## Computed density and lattice parameter a for crystals of space group P4/mbm that contain palladium

We ran r2SCAN calculations in VASP for 8 crystals of space group P4/mbm that contain palladium. The table shows the resulting density and lattice parameter a. The column with mean atomic mass needs no calculation. The formula fixes it.

```
crystal,density (g/cm³),a (Å),mean atomic mass (u)
NiPdB,9.5,5.2023,59
Cs3PdF5,4.8,7.8637,67
Lu2Pd2Si,10.1,7.2347,118
Y2Pd2Pb,8.8,7.7836,120
Lu2CdPd2,10.7,7.6162,135
Lu2InPd2,10.8,7.6217,136
Lu2Pd2Sn,10.8,7.5903,136
Lu2Pd2Pb,11.9,7.7158,154
```

There is no clear trend between density and lattice parameter a among these crystals.